For 9 crystals that contain barium, we calculated the onset of strong absorption, extinction coefficient at 193 nm, refractive index at 193 nm and refractive index at 589 nm with SCAN, using VASP, and the results are collected in the table below.

| crystal | onset of absorption above 10 per μm (eV) | extinction coefficient at 193 nm | refractive index at 193 nm | refractive index at 589 nm |
|---|---|---|---|---|
| BaHfSb2O8 (P-3m1) | 4.09 | 0.33 | 2.1 | 1.91 |
| BaHfN2O8 (P-3m1) | 5.08 | 0.37 | 2.4 | 1.84 |
| BaHfP2O8 (P-3m1) | 5.98 | 0.48 | 2.2 | 1.72 |
| BaHfAs2O8 (P-3m1) | 5.68 | 0.52 | 2.4 | 1.81 |
| BaTiO3 (P4mm) | 3.22 | 0.76 | 1.9 | 2.53 |
| Ba2SnO4 (I4/mmm) | 4.57 | 0.76 | 2.5 | 2.05 |
| Ba3PbO4 (Amm2) | 3.05 | 0.83 | 1.7 | 2.41 |
| Ba3SnO4 (Amm2) | 3.00 | 0.91 | 2.1 | 2.37 |
| BaTa2Bi2O9 (I4/mmm) | 3.86 | 1.73 | 2.2 | 2.51 |

The refractive index at 589 nm and the onset of strong absorption largely run against each other, so a higher refractive index at 589 nm mostly comes with a lower onset of strong absorption. Compare BaTiO3 with Ba3SnO4. The refractive index at 589 nm is higher for BaTiO3 (2.53 against 2.37), but the onset of strong absorption of BaTiO3 is higher (3.22 eV against 3.00 eV). Along BaHfN2O8 1.84, BaHfP2O8 1.72, BaHfAs2O8 1.81, BaHfSb2O8 1.91, in which only one element changes down its group, the refractive index at 589 nm follows no steady trend.

Calculations of this kind do not show whether all of these crystals can be made, and some of them exist only on paper.